Yttrium-doped crystals: calculated maximum gap near the Fermi level and distance to the site's neighbours

Using the unnamed code with r2SCAN, we calculated the maximum gap near the Fermi level and distance to the site's neighbours of 19 yttrium-doped crystals, and the results are collected in the table.

```
crystal	crystal structure	defect	max. gap near the Fermi level (eV)	mean distance to neighbours (Å)
InN	wurtzite	Y-doped, cell of 48 atoms	0.3	2.24
CaSO4	Cmcm	Y-doped, cell of 48 atoms	6.5	2.49
LiNbO3	R3c	Y-doped, cell of 40 atoms	2.5	2.23
InP	zinc blende	Y-doped, cell of 32 atoms	1.2	2.69
ScNbO4	P2/c	Y-doped, cell of 24 atoms	4.0	2.25
Zr3HfO8	I-42m	Y-doped, cell of 48 atoms	4.7	2.25
Ba3P4	Fdd2	Y-doped, cell of 28 atoms	0.7	3.10
ZrO2	P4_2/nmc	Y-doped, cell of 24 atoms	4.6	2.28
La2O3	Ia-3	Y-doped, cell of 40 atoms	3.8	2.33
SrSiO3	cubic perovskite	Y-doped, cell of 40 atoms	3.6	2.54
ThSnI6	P-31c	Y-doped, cell of 32 atoms	2.1	3.04
Sc2O3	C2/m	Y-doped, cell of 45 atoms	4.1	2.25
ScAlIn2O6	R3	Y-doped, cell of 40 atoms	3.3	2.22
La2Ti2O7	Cmc2_1	Y-doped, cell of 44 atoms	3.4	2.69
TiO2	I4_1/amd	Y-doped, cell of 54 atoms	2.3	2.17
MgZnO2	Pmc2_1	Y-doped, cell of 32 atoms	2.6	2.15
BaCaW2O8	I-4	Y-doped, cell of 48 atoms	3.9	2.43
BaZrO3	I4/mcm	Y-doped, cell of 40 atoms	3.8	2.21
CaO	I4/mmm	Y-doped, +3% biaxial strain in the (001) plane, cell of 32 atoms	3.9	2.36
```

Here, maximum gap near the Fermi level and distance to the site's neighbours show no consistent connection. Splitting the table, the 15 crystals that contain oxygen average 2.32 Å in distance to the site's neighbours, while the others average 2.77 Å. Values of distance to the site's neighbours range from 2.15 Å for Y-doped MgZnO2 up to 3.10 Å for Y-doped Ba3P4.